Computed band gaps of crystals that contain oxygen

Calculations with LDA in GPAW gave the band gaps shown here. The table contains 11 crystals that contain oxygen. These calculations start from structures relaxed with PBEsol. No calculation was needed for the mean atomic mass. The formula determines it. Band gaps calculated with LDA are usually smaller than measured ones.

| crystal | structure | band gap (eV) | mean atomic mass (u) |
|---|---|---|---|
| HfTiO4 | P-42_1m | 2.31 | 48 |
| GaInO3 | R32 | 1.57 | 47 |
| SiPbO4 | I-4m2 | 0.00 | 50 |
| GeO2 | P6_3/mmc | 2.62 | 35 |
| SrHf2PbO6 | P4/nbm | 3.21 | 75 |
| Zr3GeO8 | P-4m2 | 0.99 | 40 |
| GaInCdO4 | R3m | 0.63 | 52 |
| Si3GeO8 | Cmmm | 3.81 | 24 |
| Sr2TiSnO6 | Fm-3m | 3.15 | 44 |
| LuTaO4 | Cmmm | 2.61 | 70 |
| Sr2ZrHfO6 | Pmm2 | 3.44 | 54 |

These data show no clear dependence of the mean atomic mass on the band gap. The band gap ranges from 0.00 eV for SiPbO4 to 3.81 eV for Si3GeO8.